Calculated density of states near the Fermi level and work function of films that contain cobalt

Listed in the table are the density of states near the Fermi level and work function of 8 films that contain cobalt, computed with PBEsol using the VASP 6.6.1 code.

```
crystal           crystal structure                     film  DOS within 0.2 eV of the Fermi level (states/eV per atom)  work function (eV)
Co2MoB4(001)                      –  12 Å, Co at the surface                                                      0.400                5.14
CoNiSi2(100)                 Pmn2_1                    4.7 Å                                                      0.567                4.90
CoTe2(010)                        –   9 Å, Te at the surface                                                      0.669                4.78
Co2Pd4Si3(010)                 Amm2                    5.2 Å                                                      0.713                4.84
CoCu4(100)                     C2/m                   10.9 Å                                                      0.818                4.76
AlCo(10-10)                    R-3m                    6.2 Å                                                      0.988                4.36
Fe2Co5Ni2Si(110)             P4/mmm                    6.9 Å                                                      1.099                4.78
TaCo2(10-10)               P6_3/mmc                   12.2 Å                                                      1.384                4.38
```

The work function runs against the density of states near the Fermi level here. In most pairs of crystals, the one with the higher density of states near the Fermi level has the smaller work function. One exception is worth pointing out: Fe2Co5Ni2Si(110) has a higher density of states near the Fermi level than CoCu4(100) (1.099 states/eV per atom against 0.818 states/eV per atom), but its work function is larger, 4.78 eV compared with 4.76 eV. The density of states near the Fermi level is highest for TaCo2(10-10) (1.384 states/eV per atom) and lowest for Co2MoB4(001) (0.400 states/eV per atom).